# Table of density of states near the Fermi level and volume per atom for crystals that contain germanium

The table below gives the density of states near the Fermi level and volume per atom of 12 crystals that contain germanium, all calculated with PBEsol in CP2K 2026.2.

```
crystal           DOS within 0.2 eV of the Fermi level (states/eV per atom)  volume per atom (Å³)
Pd2Pt2Si3Ge (Pm)                                                        0.2                15.262
PdPt3Si3Ge (Pm)                                                         0.2                15.305
Ni3PdSi3Ge (Pm)                                                         0.3                13.011
WGe2 (I4/mmm)                                                           0.3                15.278
PdGe (Pmma)                                                             0.4                17.754
Ni5Si3Ge2 (P2/m)                                                        0.4                12.163
NiPt2Ge2 (Amm2)                                                         0.4                15.228
LiCd2Ge (F-43m)                                                         0.4                19.310
NbGe2 (P6_222)                                                          0.4                16.379
TiGe2 (P6_222)                                                          0.5                16.067
Ir3RuSi3Ge (R3)                                                         0.6                13.501
VGe2 (P6_222)                                                           0.6                14.714
```

The values give no sign of a systematic link between the volume per atom and the density of states near the Fermi level. The volumes per atom of Pd2Pt2Si3Ge and NiPt2Ge2, 15.262 Å³ and 15.228 Å³, are nearly equal, whereas their densities of states near the Fermi level, 0.2 states/eV per atom and 0.4 states/eV per atom, are distinctly apart.